## Calculated outward shift of the neighbours and maximum shift of a host atom of lead vacancies

Here we report calculated outward shift of the neighbours and maximum shift of a host atom for 18 lead vacancies. All values come from r2SCAN calculations run in VASP.

```
crystal	crystal structure	defect	mean outward shift of neighbours (Å)	max. shift of a host atom (Å)
Ag5Pb2O6	P-31m	Pb vacancy, cell of 25 atoms	0.34	0.4
Li2MgPb	Heusler	Pb vacancy, cell of 31 atoms	-0.03	0.1
PbHBrO	Pnma	Pb vacancy, cell of 31 atoms	0.25	1.0
Na2MgPb	P6_3/mmc	Pb vacancy, cell of 31 atoms	-0.01	0.1
CdPbTeSe	R3m	Pb vacancy, cell of 27 atoms	0.08	0.2
NbAlPb2O6	Pmm2	Pb vacancy, cell of 29 atoms	0.05	0.7
PbTe	rock salt	Pb vacancy, cell of 31 atoms	0.02	0.0
WMoPb2O8	I-4	Pb vacancy (site 2 of 2), cell of 23 atoms	0.26	0.8
SnPbSeS	Pmm2	Pb vacancy, cell of 31 atoms	-0.01	0.1
SnPb4TeSe4	R3m	Pb vacancy (site 2 of 4), cell of 29 atoms	0.10	0.3
PbS	rock salt	Pb vacancy, cell of 31 atoms	0.06	0.1
Pb5Se2S3	R-3m	Pb vacancy (site 2 of 3), cell of 29 atoms	0.11	0.2
PbCl2	fluorite	Pb vacancy, cell of 23 atoms	0.15	0.2
Ca2PbO4	Pbam	Pb vacancy, cell of 27 atoms	0.26	0.3
SnPb2Se3	P-3m1	Pb vacancy, cell of 23 atoms	0.17	0.3
ZrTi2Pb3O9	Pm	Pb vacancy (8-fold site), cell of 29 atoms	0.22	0.7
Sn2Pb3S5	C2/m	Pb vacancy (site 2 of 2), cell of 29 atoms	0.14	0.2
HfTi4Pb5O15	Cm	Pb vacancy (site 4 of 5), cell of 24 atoms	0.07	0.2
```

The outward shift of the neighbours is largest for the Pb vacancy in Ag5Pb2O6 (0.34 Å) and smallest for the Pb vacancy in Li2MgPb (−0.03 Å). The outward shift of the neighbours and the maximum shift of a host atom largely go together in this set: a larger outward shift of the neighbours usually comes with a larger maximum shift of a host atom.

One departure concerns the Pb vacancy in PbCl2 and the Pb vacancy in NbAlPb2O6. With 0.15 Å, the Pb vacancy in PbCl2 has a larger outward shift of the neighbours than the Pb vacancy in NbAlPb2O6 with 0.05 Å, but its maximum shift of a host atom is smaller: 0.2 Å compared with 0.7 Å. Of the crystals listed, 7 contain oxygen. Their outward shift of the neighbours averages 0.21 Å, against 0.07 Å for the remaining ones.